The following table gives calculated values of entropy at 298 K and density for 9 crystals that contain titanium. All calculations used PBEsol and were run in VASP 6.6.1.

```json
[
  {"crystal": "MgTiS3", "structure": "R-3", "entropy at 298 K (J/(K·mol of atoms))": 27.38, "density (g/cm³)": 2.99},
  {"crystal": "ZrTi3H8", "structure": "I4/mmm", "entropy at 298 K (J/(K·mol of atoms))": 9.59, "density (g/cm³)": 4.50},
  {"crystal": "Zr3TiO8", "structure": "C222", "entropy at 298 K (J/(K·mol of atoms))": 18.86, "density (g/cm³)": 4.61},
  {"crystal": "TiNiSi", "structure": "half-Heusler", "entropy at 298 K (J/(K·mol of atoms))": 21.32, "density (g/cm³)": 5.33},
  {"crystal": "Ba2TiNbO6", "structure": "Fm-3m", "entropy at 298 K (J/(K·mol of atoms))": 21.34, "density (g/cm³)": 6.47},
  {"crystal": "TiZnCu2", "structure": "Heusler", "entropy at 298 K (J/(K·mol of atoms))": 32.71, "density (g/cm³)": 7.73},
  {"crystal": "TiGaCu2", "structure": "Heusler", "entropy at 298 K (J/(K·mol of atoms))": 33.73, "density (g/cm³)": 7.76},
  {"crystal": "ScTiRu2", "structure": "P4/mmm", "entropy at 298 K (J/(K·mol of atoms))": 28.52, "density (g/cm³)": 8.21},
  {"crystal": "TiAu", "structure": "P4/nmm", "entropy at 298 K (J/(K·mol of atoms))": 35.17, "density (g/cm³)": 12.39}
]
```

At one end of the entropy at 298 K range stands TiAu with 35.17 J/(K·mol of atoms). At the other end stands ZrTi3H8 with 9.59 J/(K·mol of atoms). A higher density mostly goes with a higher entropy at 298 K in this table. Compare Zr3TiO8 and MgTiS3: the density is 4.61 g/cm³ for Zr3TiO8 and 2.99 g/cm³ for MgTiS3, so Zr3TiO8 has the higher density. Its entropy at 298 K, however, is lower: 18.86 J/(K·mol of atoms) against 27.38 J/(K·mol of atoms).